Crystals that contain titanium: density and mean nearest-neighbour distance

We ran PET-OMat-S calculations in UPET 0.3.1 on 9 crystals that contain titanium, and the table shows the resulting density and mean nearest-neighbour distance. The mean atomic mass is not a result of the calculations but follows directly from the chemical formula. Calculations of this kind do not tell us whether all of these crystals can actually be made, and some of them exist only on paper.

```
crystal,structure,density (g/cm³),mean atomic mass (u),mean nearest-neighbour distance (Å)
TiAlB4,Pmmm,3.8,19.7,1.9507
TiSi,Cmmm,4.3,38.0,2.6372
TiAl3Ni2,P-3m1,4.9,41.0,2.5533
TiMnB,Fmmm,6.1,37.9,2.2440
ZrTiV2N4,Pmm2,6.2,37.1,2.0902
Ti2Nb2CN3,Cmmm,6.6,41.9,2.1558
Ba2HfTiO6,Fm-3m,7.1,59.7,2.2005
Ti2RuMo,Heusler,8.0,73.2,2.7020
Ti3TaMn4,Pmmm,8.3,68.0,2.5848
```

Ti2RuMo shows the largest mean nearest-neighbour distance in this set, 2.7020 Å, and TiAlB4 the smallest, 1.9507 Å. As a rule of thumb for this table, a higher mean atomic mass goes along with a larger mean nearest-neighbour distance, though not in every case. One exception to this is Ba2HfTiO6, which has a higher mean atomic mass than TiSi (59.7 u against 38.0 u), yet its mean nearest-neighbour distance of 2.2005 Å is smaller than the 2.6372 Å of TiSi.